**Calculated densities of states near the Fermi level for crystals that contain ruthenium**

Here we have 8 crystals that contain ruthenium, and the table gives their densities of states near the Fermi level as we calculate them with revPBE in SIESTA 5.4.2. The geometry comes from another method: we relax each crystal structure with PBEsol before computing anything else. The mean atomic mass in the table doesn't come from the calculations. We get it straight from the formula.

\begin{tabular}{lrrr}
\hline
crystal & structure & mean atomic mass (u) & DOS within 0.2 eV of the Fermi level (states/eV per atom) \\
\hline
Co3RuSi4 & R3 & 48.78 & 0.57 \\
LaRuSi3 & I4mm & 64.85 & 0.36 \\
CoNiRuSi6 & P3m1 & 43.02 & 0.37 \\
IrRu & P3m1 & 146.64 & 0.88 \\
RuWMoB2 & Cmmm & 80.50 & 0.74 \\
FeRuTeC & Pmn2\_1 & 74.13 & 0.72 \\
La2AlRuO6 & P4/mmm & 50.19 & 0.29 \\
Nb2RuWC4 & Pmm2 & 64.85 & 0.41 \\
\hline
\end{tabular}

If we compare any two crystals, the one with the higher density of states near the Fermi level most often has the higher mean atomic mass as well. Compare Co3RuSi4 with LaRuSi3. With 0.57 states/eV per atom against 0.36 states/eV per atom, Co3RuSi4 has the higher density of states near the Fermi level, yet its mean atomic mass of 48.78 u comes out lower than the 64.85 u we find for LaRuSi3. The same thing happens with CoNiRuSi6 and La2AlRuO6. Going from La2AlRuO6 to CoNiRuSi6, the density of states near the Fermi level rises from 0.29 states/eV per atom to 0.37 states/eV per atom, and still the mean atomic mass of CoNiRuSi6, at 43.02 u, is lower than the 50.19 u of La2AlRuO6. Of all these crystals, La2AlRuO6 shows the lowest density of states near the Fermi level at 0.29 states/eV per atom, while IrRu reaches 0.88 states/eV per atom, the highest density of states near the Fermi level here. A calculation like this does not settle whether all these crystals can be made. Some of them exist only on paper.